Calculated with PBEsol in Quantum ESPRESSO 7.5, the mean nearest-neighbour distance, density and formation energy of 8 crystals of three elements are collected in the table below. The mean atomic mass is not a calculated result but follows from the formula.

```
crystal	structure	mean nearest-neighbour distance (Å)	density (g/cm³)	mean atomic mass (u)	formation energy (eV/atom)
HgPt2Se3	P-3m1	2.520	11.089	138	-0.372
TiAl2W5	P-4m2	2.543	13.925	128	-0.131
Cu3NF3	Pm-3m	2.076	6.072	37	-0.667
ScInO3	R3c	2.070	5.701	42	-2.622
Zn2GeO4	spinel	1.877	6.131	38	-1.570
K3IO	Pm-3m	2.846	2.974	52	-1.335
La2ZnPd	P4/mmm	3.149	7.661	112	-0.478
Ga3InN4	Pm-3m	2.177	7.648	48	-0.008
```

The formation energy ranges from -2.622 eV/atom for ScInO3 to -0.008 eV/atom for Ga3InN4. Crystals with a higher density mostly have a higher formation energy as well.

Compare HgPt2Se3 and Ga3InN4. Although the density of HgPt2Se3 is higher (11.089 g/cm³ against 7.648 g/cm³), its formation energy (-0.372 eV/atom) is lower than the -0.008 eV/atom of Ga3InN4. The 3 crystals that contain oxygen have a mean formation energy of -1.842 eV/atom, the others one of -0.331 eV/atom.